This section reports the band gap, volume per atom and formation energy of 8 crystals that contain selenium. The values were computed at the LDA level using GPAW 26.7.0. With LDA, calculated band gaps are usually smaller than the measured values.

```
crystal	band gap (eV)	volume per atom (Å³)	formation energy (eV/atom)
K2Se3 (Cmc2_1)	0.64	27.021	-0.83
GeBi2Se4 (I-4m2)	0.00	26.161	-0.22
MgCdSe2 (P3m1)	1.27	26.140	-0.89
Pb2SeS (R-3m)	0.00	26.127	-0.57
Au2HgSiSe4 (I-42m)	0.00	24.397	-0.11
SiGe3Se4S4 (P1)	1.28	23.501	-0.37
Hf3TiSe8 (C2/m)	0.00	22.639	-1.16
Pt3Se4S2 (Cm)	0.00	18.276	-0.45
```

In this table, the volume per atom and the band gap show no clear relation. The volume per atom hardly separates GeBi2Se4 (26.161 Å³) from MgCdSe2 (26.140 Å³). The band gap does, with 0.00 eV against 1.27 eV.